Using UPET 0.3.1 and PET-MAD-S 1.6, I worked out the volume per atom and formation energy of 10 crystals of space group P321. The results are gathered in the table. Unlike the other values, the mean atomic mass comes straight from the chemical formula.

<table>
<tr><th>crystal</th><th>volume per atom (Å³)</th><th>mean atomic mass (u)</th><th>formation energy (eV/atom)</th></tr>
<tr><td>Li2SiF6</td><td>9.6</td><td>17</td><td>-3.400</td></tr>
<tr><td>Li2GeF6</td><td>10.2</td><td>22</td><td>-2.983</td></tr>
<tr><td>Li2SnF6</td><td>11.2</td><td>27</td><td>-2.979</td></tr>
<tr><td>Li2PbF6</td><td>11.9</td><td>37</td><td>-2.614</td></tr>
<tr><td>InF3</td><td>17.6</td><td>43</td><td>-2.797</td></tr>
<tr><td>NbAl10W</td><td>15.5</td><td>46</td><td>-0.207</td></tr>
<tr><td>Na3Sc3Ag6As4P2</td><td>19.3</td><td>67</td><td>-0.638</td></tr>
<tr><td>TaNbC2</td><td>12.2</td><td>74</td><td>-0.300</td></tr>
<tr><td>TaNbCN</td><td>11.8</td><td>75</td><td>-0.828</td></tr>
<tr><td>TaNbN2</td><td>11.5</td><td>75</td><td>-1.302</td></tr>
</table>

The highest formation energy in the table belongs to NbAl10W, at -0.207 eV/atom, and the lowest to Li2SiF6, at -3.400 eV/atom. The formation energy and the mean atomic mass largely move in step: the higher the one, the higher the other, as a rule.

The rule does not hold for NbAl10W compared with TaNbN2. Its formation energy is higher (-0.207 eV/atom versus -1.302 eV/atom), but its mean atomic mass is lower (46 u versus 75 u). On average, the formation energy is -2.955 eV/atom for the 5 crystals that contain fluorine and -0.655 eV/atom for the rest.